The values in this table are volume per atom and density for 6 crystals of space group P-3m1, calculated in GPAW at the RPBE+D3 level. The mean atomic mass in the table is not a calculated result. It follows directly from the formula.

```
crystal,volume per atom (Å³),density (g/cm³),mean atomic mass (u)
GaIn2N3,11.8,8.02,56.9
GaIn2As3,22.2,6.55,87.4
GaIn2P3,19.7,5.52,65.4
In2SeS,28.7,4.93,85.2
Ga2SeS,24.0,4.34,62.6
CaZn2P2,19.3,4.01,46.6
```

Crystals with a higher mean atomic mass tend to have a larger volume per atom as well, though this is a tendency rather than a strict rule. GaIn2N3 goes against this. Its mean atomic mass is higher than that of CaZn2P2 (56.9 u against 46.6 u), yet its volume per atom is smaller (11.8 Å³ against 19.3 Å³).

The series GaIn2N3 11.8 Å³, GaIn2P3 19.7 Å³, GaIn2As3 22.2 Å³ changes one element down a group, and the volume per atom increases each time. At the top end of the volume per atom column sits In2SeS with 28.7 Å³. At the bottom end sits GaIn2N3 with 11.8 Å³.